### Calculated formation energy, band gap, mean nearest-neighbour distance and density of crystals of space group Cm

Using PBE as implemented in the unnamed plane-wave code, we computed the formation energy, band gap, mean nearest-neighbour distance and density of 10 crystals of space group Cm. The table below summarizes these values.

```
crystal      formation energy (eV/atom)  band gap (eV)  mean nearest-neighbour distance (Å)  density (g/cm³)
V3MoO8                            -2.21           0.00                               1.8464              4.3
Ca2ZnCdO4                         -2.01           1.59                               2.1201              4.3
YSc2Al3N6                         -1.30           1.03                               2.0269              4.3
Al4GaBN6                          -1.01           3.72                               1.7990              3.8
Sc2AlGa3N6                        -0.75           1.93                               2.0077              5.3
AlGaIn2S6                         -0.66           1.15                               2.4104              4.0
CdPb4Te2Se3                       -0.47           0.64                               3.0791              7.8
GaIn5Sb6                          -0.12           0.00                               2.7970              5.4
SiSn11                             0.04           0.00                               2.7970              5.2
GaInB2Sb4                          0.34           0.00                               2.4320              5.7
```

The values of the density span from 3.8 g/cm³, found for Al4GaBN6, to 7.8 g/cm³, found for CdPb4Te2Se3. The density and the mean nearest-neighbour distance largely move together, so a higher density mostly comes with a larger mean nearest-neighbour distance. The trend does not hold for Sc2AlGa3N6 and AlGaIn2S6. Although the density of Sc2AlGa3N6, 5.3 g/cm³, is higher than that of AlGaIn2S6, 4.0 g/cm³, its mean nearest-neighbour distance is smaller, at 2.0077 Å against 2.4104 Å. The density of Sc2AlGa3N6 (5.3 g/cm³) is close to that of SiSn11 (5.2 g/cm³), whereas their mean nearest-neighbour distance is clearly different (2.0077 Å and 2.7970 Å). Averaged over the 4 crystals that contain aluminium, the density is 4.3 g/cm³, compared with 5.5 g/cm³ for the remaining ones.

Band gaps calculated with PBE are usually smaller than measured ones. Calculations with PBE generally yield slightly larger volumes than measurement, and correspondingly slightly lower densities.